## Calculated Debye temperature, density of states at the Fermi level, elastic constant C12 and Poisson's ratio of crystals of two elements

The table lists the Debye temperature, density of states at the Fermi level, elastic constant C12 and Poisson's ratio of 10 crystals of two elements, which I calculated with r2SCAN in the unnamed plane-wave code.

```
crystal             elastic Debye temperature (K)  DOS at the Fermi level (states/eV per atom)  C12 (GPa)  Poisson's ratio
WPb2 (P6_422)                              185.39                                          0.6       71.4             0.34
Ag2F (CdI2 type)                           214.90                                          0.1       67.7             0.40
ZnTe (rock salt)                           226.13                                          0.5       41.7             0.32
ScSb (rock salt)                           308.62                                          0.1       25.8             0.26
MoSb (CsCl type)                           381.34                                          0.8      109.4             0.28
FeMo (CsCl type)                           393.80                                          0.8      169.9             0.34
Ti3Zn (Cu3Au type)                         424.06                                          1.1       84.0             0.29
ScP (rock salt)                            567.40                                          0.1       39.8             0.22
TaC (rock salt)                            591.67                                          0.3      138.8             0.22
VN (rock salt)                             858.15                                          0.9      177.3             0.28
```

Crystals with a higher elastic constant C12 mostly have a higher density of states at the Fermi level as well. This does not hold for FeMo and Ti3Zn. With 169.9 GPa against 84.0 GPa, FeMo has the higher elastic constant C12, yet its density of states at the Fermi level is lower: 0.8 states/eV per atom against 1.1 states/eV per atom.